Minimum direct gaps of crystals that contain antimony

For 6 crystals that contain antimony, the table gives the minimum direct gaps as calculated with revM11 using VASP 6.6.1. The geometries used here had been relaxed with r2SCAN. Unlike the other columns, the mean atomic mass follows directly from the formula.

| crystal | minimum direct gap (eV) | mean atomic mass (u) |
|---|---|---|
| In6SbP5 (P3m1) | 4.087 | 80.46 |
| In4SbAsP2 (I-42m) | 4.403 | 89.74 |
| Ga6SbP5 (P3m1) | 4.692 | 57.91 |
| Ga4SbAsP2 (I-42m) | 5.362 | 67.19 |
| Al6SbP5 (P3m1) | 5.622 | 36.54 |
| Al4SbAsP2 (I-42m) | 5.830 | 45.82 |

A higher mean atomic mass mostly goes with a smaller minimum direct gap. One exception is In4SbAsP2. It has a higher mean atomic mass than In6SbP5, 89.74 u against 80.46 u, but a larger minimum direct gap, 4.403 eV against 4.087 eV. The minimum direct gap decreases steadily along Al6SbP5 5.622 eV, Ga6SbP5 4.692 eV, In6SbP5 4.087 eV, where only one element changes down its group. The largest minimum direct gap is found for Al4SbAsP2 and the smallest for In6SbP5, with 5.830 eV and 4.087 eV.